**Crystals that contain oxygen: birefringence and effective electron mass**

The following table holds calculated birefringence and effective electron mass for 18 crystals that contain oxygen. The unnamed code was used with r2SCAN for all of them.

| crystal | structure | birefringence, extraordinary less ordinary index | electron mass (mₑ) |
|---|---|---|---|
| Cs3NbO8 | I-42m | 0.002 | 2.06 |
| CO2 | P6_222 | 0.001 | 1.24 |
| Sr2MgWO6 | I4/m | 0.011 | 1.22 |
| LiTa2AgO6 | R3 | −0.025 | 1.04 |
| K2BrClO6 | R3m | −0.128 | 0.94 |
| Ba3SrNb2O9 | P-3m1 | −0.082 | 0.91 |
| ZrTiO4 | I-4m2 | −0.129 | 0.81 |
| Rb2KTaNb2O9 | P3m1 | −0.094 | 0.81 |
| ThGeO4 | I4_1/a | 0.000 | 0.67 |
| ZrGeO4 | I4_1/amd | 0.091 | 0.66 |
| ZrO2 | I4_1/amd | −0.037 | 0.65 |
| SrMgTi2O6 | Fm-3m | 0.000 | 0.61 |
| AlPO4 | I-4 | 0.003 | 0.56 |
| K3NaSe2O8 | P-3m1 | 0.020 | 0.56 |
| LiYO2 | P6_3/mmc | −0.218 | 0.53 |
| Al2GaInO6 | R3 | −0.043 | 0.33 |
| AlIn3O6 | R3 | −0.055 | 0.24 |
| BaSnO3 | cubic perovskite | 0.000 | 0.19 |

Sort the crystals by effective electron mass. The birefringence then follows no clear trend.